The density of states near the Fermi level and density of 9 crystals that contain indium were calculated with PBEsol, using GPAW 26.7.0, and are given in the table.

\begin{tabular}{lrr}
\hline
crystal & DOS within 0.2 eV of the Fermi level (states/eV per atom) & density (g/cm³) \\
\hline
Li4InAgGe2 (R-3m) & 0.32 & 5.215 \\
Ti2InC (P6\_3/mmc) & 0.31 & 6.311 \\
InSe (rock salt) & 0.47 & 6.606 \\
In2Pd3PCl (R3m) & 0.35 & 7.868 \\
InCuAgSn (P3m1) & 0.38 & 8.106 \\
ZrInNi4 (F-43m) & 0.86 & 9.200 \\
Lu6ZnInC2 (P4/mmm) & 0.70 & 10.051 \\
InTl2Bi3 (P-3m1) & 0.53 & 10.903 \\
InAu (CsCl type) & 0.45 & 12.943 \\
\hline
\end{tabular}

- The highest density belongs to InAu (12.943 g/cm³), the lowest density to Li4InAgGe2 (5.215 g/cm³).
- Crystals with a higher density mostly have a higher density of states near the Fermi level, with some exceptions.
- InAu and ZrInNi4 go against this: InAu has the higher density (12.943 g/cm³ against 9.200 g/cm³) but the lower density of states near the Fermi level (0.45 states/eV per atom against 0.86 states/eV per atom).